Calculations with LDA in CP2K 2026.2 were carried out for 6 films with (10-11) faces, and the resulting mean nearest-neighbour distance, work function and surface energy are tabulated below.

```
crystal,crystal structure,film,mean nearest-neighbour distance (Å),work function (eV),surface energy (J/m²)
GeSb2Te4(10-11),R-3m,3.8 Å,2.8792,5.1,0.516
GeSb2Te2Se2(10-11),R-3m,7.1 Å,2.6546,4.8,0.404
Te(10-11),P3_121,9.5 Å,2.9067,4.7,0.311
Zr(10-11),hcp,12.1 Å,3.0203,4.3,1.815
Mg3Cd(10-11),P6_3/mmc,7.4 Å,2.9661,3.9,0.833
Y(10-11),hcp,8.2 Å,3.3464,3.4,1.179
```

Crystals with a higher surface energy tend to have a larger mean nearest-neighbour distance as well. This does not hold for GeSb2Te4(10-11) and Te(10-11). The surface energy of GeSb2Te4(10-11) is higher, 0.516 J/m² against 0.311 J/m², while its mean nearest-neighbour distance is smaller, 2.8792 Å against 2.9067 Å. Zr(10-11) has the highest surface energy of the table, 1.815 J/m², and Te(10-11) the lowest, 0.311 J/m². The mean surface energy is 0.410 J/m² for the 3 crystals that contain tellurium and 1.276 J/m² for all others in the table.